**Band gap and effective hole mass of crystals of four elements**

SIESTA calculations with BLYP+D3(BJ) provided the band gap and effective hole mass of the 6 crystals of four elements in the table.

| crystal | band gap (eV) | hole mass (mₑ) |
|---|---|---|
| Mg2SiGeO6 (R3) | 4.19 | 2.241 |
| Sr6GeCO2 (Imm2) | 0.74 | 0.504 |
| Mg2ZnCdSe4 (P3m1) | 1.43 | 0.433 |
| Mg2ZnCdTe4 (P3m1) | 1.25 | 0.341 |
| Zn3TeSeS (Imm2) | 1.14 | 0.248 |
| Cd3TeSeS (Imm2) | 0.59 | 0.179 |

A larger band gap tends to accompany a larger effective hole mass, though not in every case. Contrary to this tendency, the effective hole mass of Mg2ZnCdTe4 (0.341 mₑ) is smaller than that of Sr6GeCO2 (0.504 mₑ), even though the band gap of Mg2ZnCdTe4 (1.25 eV) is larger than that of Sr6GeCO2 (0.74 eV).